For 7 films with (11-20) faces, we calculated the density of states near the Fermi level, surface energy and work function with rev-vdW-DF2, using CP2K, and the results are collected in the table below.

| crystal | crystal structure | film | DOS within 0.2 eV of the Fermi level (states/eV per atom) | surface energy (J/m²) | work function (eV) |
|---|---|---|---|---|---|
| InBSbN(11-20) | P3m1 | 5.4 Å | 0.275 | 0.465 | 4.69 |
| PdTeSe(11-20) | P3m1 | 9.8 Å | 0.347 | 0.816 | 4.84 |
| BaPdAs(11-20) | P-6m2 | 10.8 Å | 0.796 | 0.910 | 3.47 |
| MoN(11-20) | WC type | 7.1 Å | 0.726 | 2.416 | 4.39 |
| HfN(11-20) | wurtzite | 8.6 Å | 0.328 | 1.370 | 3.73 |
| Ba2N(11-20) | R-3m | 9.9 Å | 0.415 | 0.416 | 2.10 |
| Al2CS(11-20) | R-3m | 4.8 Å | 0.282 | 1.857 | 4.13 |

The data give no clear sign that the surface energy depends on the density of states near the Fermi level in this set. Among these crystals, MoN(11-20) has the highest surface energy at 2.416 J/m², while Ba2N(11-20) has the lowest at 0.416 J/m².